## Computed elastic constant C44, minimum optical phonon frequency and longitudinal speed of sound of crystals of four elements

We calculated elastic constant C44, minimum optical phonon frequency and longitudinal speed of sound for 10 crystals of four elements. The method was MACE-MPA-0, and the program was MACE 0.3.16.

```
crystal              C44 (GPa)  min. optical phonon at Γ (cm⁻¹)  longitudinal speed of sound (km/s)
KScTi2O6 (Fm-3m)          84.6                             −320                                 8.9
La3Al2FeO9 (P4/mmm)      119.0                               54                                 7.2
NaLaZr2O6 (P4/mmm)        46.9                              −97                                 7.1
BaSrNb2O6 (Fm-3m)         54.8                              −51                                 6.6
TiNi3Ru3Mo (P4mm)        130.7                              109                                 5.9
Sc2CdSnO6 (P-6m2)         39.1                             −215                                 5.2
Lu2ScGaS6 (P-6m2)         32.0                              −95                                 4.7
Na2CdSnO4 (P-6m2)         32.8                               58                                 4.5
BaNi2AsP (I4mm)           34.9                               49                                 4.3
Li2Ta3MnO8 (R3m)          15.2                               74                                 4.2
```

Of all entries, KScTi2O6 has the highest longitudinal speed of sound (8.9 km/s). Li2Ta3MnO8 has the lowest (4.2 km/s). The elastic constant C44 and the longitudinal speed of sound tend to rise together. One exception involves TiNi3Ru3Mo and KScTi2O6. Of the two, TiNi3Ru3Mo has the higher elastic constant C44, 130.7 GPa to 84.6 GPa. Its longitudinal speed of sound, at 5.9 km/s, is lower than the 8.9 km/s of KScTi2O6. The table lists imaginary phonon frequencies as negative numbers. Any such value means this form of the structure is not stable.